## Calculated density, band gap and volume per atom of crystals of space group C2 that contain arsenic

For 10 crystals of space group C2 that contain arsenic, density, band gap and volume per atom were computed at the PBEsol level using VASP and are summarized in the table. The mean atomic mass is not a calculated quantity. It follows directly from the chemical formula.

```
crystal         density (g/cm³)  band gap (eV)  volume per atom (Å³)  mean atomic mass (u)
Mg2Ge2SbAs2P                4.1            0.6                 25.36                  62.1
Al2Ga4As3P3                 4.2            1.3                 21.44                  54.2
Mg2Ge2SbAs3                 4.3            0.5                 26.13                  67.5
MgZnAs2O7                   4.5            2.4                 11.80                  32.0
Ga2In4Sb3As2P               5.5            0.0                 28.64                  95.4
Mg2Hg2Ge3PbAs8              5.9            0.0                 25.98                  92.1
SbAsTe2Se                   6.2            0.0                 28.22                 106.2
GaIn2Sb2As                  7.0            0.0                 24.56                 103.0
VZnAs                       7.5            0.0                 14.10                  63.7
TaNb3As2P2                  8.5            0.0                 16.32                  83.9
```

The data show a general trend of volume per atom rising with mean atomic mass. Compared with Mg2Ge2SbAs3, GaIn2Sb2As has a higher mean atomic mass (103.0 u against 67.5 u), while its volume per atom is smaller (24.56 Å³ against 26.13 Å³). A further deviation occurs for TaNb3As2P2 and Mg2Ge2SbAs2P. With mean atomic mass values of 83.9 u and 62.1 u, TaNb3As2P2 has the higher mean atomic mass, yet its volume per atom (16.32 Å³) is smaller than that of Mg2Ge2SbAs2P (25.36 Å³). Averaged over the 5 crystals that contain antimony, the volume per atom is 26.58 Å³. The other crystals average 17.93 Å³.